For 9 crystals that contain germanium, the effective electron mass and band gap were calculated with LDA using SIESTA 5.4.2. The results are tabulated below. Structures used here came from an earlier relaxation with PBEsol.

| crystal | structure | electron mass (mₑ) | band gap (eV) |
|---|---|---|---|
| Zr2GeSnO8 | Cmm2 | 0.68 | 2.3 |
| MgZnGe2O6 | R3 | 0.27 | 2.9 |
| ZrGePb2O6 | Amm2 | 0.70 | 2.3 |
| Mg2TiGeO6 | R3 | 1.27 | 3.2 |
| HfGeSn2O8 | P2/m | 0.24 | 1.3 |
| ZrSi2Ge3N8 | Pm | 0.40 | 2.2 |
| Hf3Ge3N8 | P-6 | 0.34 | 1.5 |
| HfGe2SnO8 | Cmm2 | 0.27 | 1.5 |
| GeSn2N4 | P2_1/m | 0.13 | 0.6 |

The largest effective electron mass in the table was found for Mg2TiGeO6, at 1.27 mₑ. The smallest effective electron mass was that of GeSn2N4, at 0.13 mₑ. Crystals with a larger effective electron mass mostly had a larger band gap as well. ZrSi2Ge3N8 and MgZnGe2O6 were one exception. Although ZrSi2Ge3N8 had the larger effective electron mass (0.40 mₑ, against 0.27 mₑ for MgZnGe2O6), its band gap of 2.2 eV was smaller than the 2.9 eV of MgZnGe2O6. The band gaps were calculated with LDA, which usually gives smaller values than measurement.